For 11 point defects in crystals that contain silicon, defect formation energy and maximum shift of a host atom were calculated with PBEsol, using GPAW.

```
crystal     crystal structure                                                                                          defect  defect formation energy (eV)  max. shift of a host atom (Å)
Si3Ge                    Amm2  Ge-on-Si antisite (next to 4 Si), +0.75% biaxial strain in the (11-20) plane, cell of 32 atoms                        -0.105                           0.04
Si7Ge5                   P3m1                                               Ge-on-Si antisite (site 1 of 7), cell of 36 atoms                         0.067                           0.04
SiSn              zinc blende                                                               Li interstitial, cell of 33 atoms                         0.036                           0.05
VPtSi            half-Heusler                                                                    Si vacancy, cell of 23 atoms                         2.480                           0.06
ZrBeSi                   Cmcm                 Be-on-Si antisite, +0.75% biaxial strain in the (10-10) plane, cell of 24 atoms                         1.552                           0.07
Si3Ge3N8                  P-6                                                               Ge interstitial, cell of 29 atoms                         4.918                           0.08
HfSiC2                   P3m1                                                      Si vacancy (site 2 of 3), cell of 35 atoms                         6.552                           0.46
Si3Ge5                   P3m1                                                                H interstitial, cell of 33 atoms                         1.344                           0.48
SiGe5N8                   I-4                                                               Cu interstitial, cell of 29 atoms                         5.704                           0.50
Si5Ge7                     Pm                                                      Ge vacancy (site 5 of 7), cell of 23 atoms                         2.716                           0.64
Si2Ge3SnN8                 C2                                                               Sn interstitial, cell of 29 atoms                         6.934                           1.33
```

The highest defect formation energy belongs to the Sn interstitial in Si2Ge3SnN8 (6.934 eV), the lowest to the Ge-on-Si antisite in Si3Ge (-0.105 eV). A larger maximum shift of a host atom is mostly found in crystals whose defect formation energy is higher. An exception: the Si vacancy in HfSiC2 has a higher defect formation energy than the Ge vacancy in Si5Ge7 (6.552 eV against 2.716 eV), while its maximum shift of a host atom is smaller (0.46 Å against 0.64 Å). Averaged over the 3 crystals that contain nitrogen, the defect formation energy is 5.852 eV. The remaining crystals average 1.830 eV. Defect energies are for neutral defects, with atoms exchanged with the pure elements.